This table gives calculated values of the distance to the site's neighbours and change in volume per atom for 12 antimony-doped crystals. All calculations were carried out with PBEsol in Quantum ESPRESSO.

| crystal | crystal structure | defect | mean distance to neighbours (Å) | change in volume (%) |
|---|---|---|---|---|
| Mg3ZnSn2O8 | R-3m | Sb-doped, cell of 28 atoms | 1.99 | 0.87 |
| Ba2HfPbO6 | P4/mmm | Sb-doped, cell of 40 atoms | 2.02 | -0.17 |
| RuO2 | P4_2/mnm | Sb-doped, cell of 24 atoms | 2.02 | 2.27 |
| Si3Ge3N8 | Pm | Sb-doped, cell of 28 atoms | 2.03 | 3.52 |
| BaSrTiSnO6 | I-4 | Sb-doped, cell of 40 atoms | 2.06 | 2.43 |
| BeF2 | P6_222 | Sb-doped, cell of 27 atoms | 2.21 | 3.39 |
| CsGaRe2O6 | P4/mmm | Sb-doped, cell of 30 atoms | 2.22 | 4.70 |
| NbCrN | P4/nmm | Sb-doped, cell of 24 atoms | 2.36 | 2.37 |
| Ge | P6_3/mmc | Sb-doped, cell of 32 atoms | 2.64 | 2.19 |
| ZnCd2S3 | P3m1 | Sb-doped, cell of 24 atoms | 2.71 | 2.36 |
| Cd8SeS7 | Cmmm | Sb-doped, cell of 32 atoms | 2.86 | 2.19 |
| SnPb2TeSe2 | C2/m | Sb-doped, cell of 30 atoms | 2.95 | 0.82 |

Sb-doped CsGaRe2O6 has the largest change in volume per atom in the table, at 4.70 %, whereas the smallest change in volume per atom belongs to Sb-doped Ba2HfPbO6, at -0.17 %. No clear trend links the change in volume per atom to the distance to the site's neighbours in these results. The 3 crystals that contain tin have a mean change in volume per atom of 1.37 %, compared with 2.54 % for the others.